# Table of density of states near the Fermi level, degree of spin polarisation near the Fermi level and density for crystals that contain oxygen

The table lists the density of states near the Fermi level, degree of spin polarisation near the Fermi level and density of 14 crystals that contain oxygen, calculated with rVV10 in the unnamed code.

```
crystal    structure  DOS within 0.2 eV of the Fermi level (states/eV per atom)  degree of spin polarisation (%)  density (g/cm³)
Ba2TiRuO6     P4/mmm                                                        0.4                               20            6.554
CdCu2SnO4       P4mm                                                        0.3                                9            6.015
Ca2CuOsO6      Fm-3m                                                        0.6                               36            5.873
FePtH4O4        P2/m                                                        0.3                               19            5.837
ZnFeO2          P4mm                                                        0.6                               59            5.768
Ca2AgOsO6      Fm-3m                                                        0.8                               65            5.669
Sr2TiRuO6     P4/mmm                                                        0.4                               22            5.636
Ga2Fe2O5       P-3m1                                                        0.3                               87            5.352
NaCa2OsO6      Fm-3m                                                        0.5                               26            5.050
Ca2TiRuO6     P4/mmm                                                        0.3                               25            4.537
KCa2OsO6       Fm-3m                                                        0.5                               26            4.464
TiCrBr2O2       Pmm2                                                        0.7                              100            4.399
FeClO           Pmmn                                                        1.0                               44            3.697
TiCrCl2O2       Pmm2                                                        0.6                               99            3.384
```

Where the degree of spin polarisation near the Fermi level is higher, the density of states near the Fermi level is usually higher too. Not all crystals follow this. Ga2Fe2O5 has a higher degree of spin polarisation near the Fermi level than NaCa2OsO6 (87 % against 26 %) but a lower density of states near the Fermi level (0.3 states/eV per atom against 0.5 states/eV per atom). Down the group, the degree of spin polarisation near the Fermi level falls step by step: Ca2TiRuO6 25 %, Sr2TiRuO6 22 %, Ba2TiRuO6 20 %. TiCrBr2O2 has the highest degree of spin polarisation near the Fermi level in the table, 100 %, and CdCu2SnO4 the lowest degree of spin polarisation near the Fermi level, 9 %. The degree of spin polarisation near the Fermi level averages 22 % among the 3 crystals that contain ruthenium and 52 % among the rest.

Calculations like these leave open whether all the crystals can be made. Some of them exist only on paper.